# Maximum zone-centre phonon frequency without LO shift, minimum optical phonon frequency and density computed for a set of crystals that contain oxygen

This table records the maximum zone-centre phonon frequency without LO shift, minimum optical phonon frequency and density obtained for 15 crystals that contain oxygen. All values were calculated with r2SCAN in the unnamed code.

\begin{tabular}{lrrr}
\hline
crystal & max. phonon at Γ, no LO shift (cm⁻¹) & min. optical phonon at Γ (cm⁻¹) & density (g/cm³) \\
\hline
HfO2 (P4\_2/nmc) & 676 & 59.35 & 10.50 \\
Ba2HfTiO6 (P4/mmm) & 707 & -290.63 & 7.24 \\
GeO2 (P4\_12\_12) & 948 & 71.57 & 3.93 \\
GdBi2ClO4 (P4/mmm) & 539 & 56.51 & 8.23 \\
Ba2LaRuO6 (R-3) & 740 & 37.32 & 6.46 \\
K2TaNbO6 (Fm-3m) & 911 & -139.07 & 5.84 \\
AlAgO2 (P6\_3/mmc) & 807 & 47.62 & 6.29 \\
Y3NbO7 (Cmcm) & 905 & -94.90 & 5.46 \\
ScPO4 (I4\_1/amd) & 1081 & 124.70 & 3.69 \\
Ta2O5 (Cmmm) & 859 & -34.06 & 7.60 \\
KIO3 (P6\_3) & 826 & 37.07 & 2.94 \\
HgO (P3\_221) & 597 & 37.55 & 10.72 \\
Ba2NbGaO6 (P4/mmm) & 689 & -91.67 & 6.67 \\
InPO4 (I4\_1/amd) & 1055 & 108.19 & 5.27 \\
LiAlO2 (P4\_12\_12) & 847 & 125.60 & 2.63 \\
\hline
\end{tabular}

A higher maximum zone-centre phonon frequency without LO shift generally went together with a lower density. One exception was K2TaNbO6: its maximum zone-centre phonon frequency without LO shift was higher than that of KIO3 (911 cm⁻¹ against 826 cm⁻¹), yet its density was higher (5.84 g/cm³ against 2.94 g/cm³). For the phonon frequencies below, imaginary modes were recorded with a negative sign. The presence of such a mode showed that the structure did not correspond to a stable form.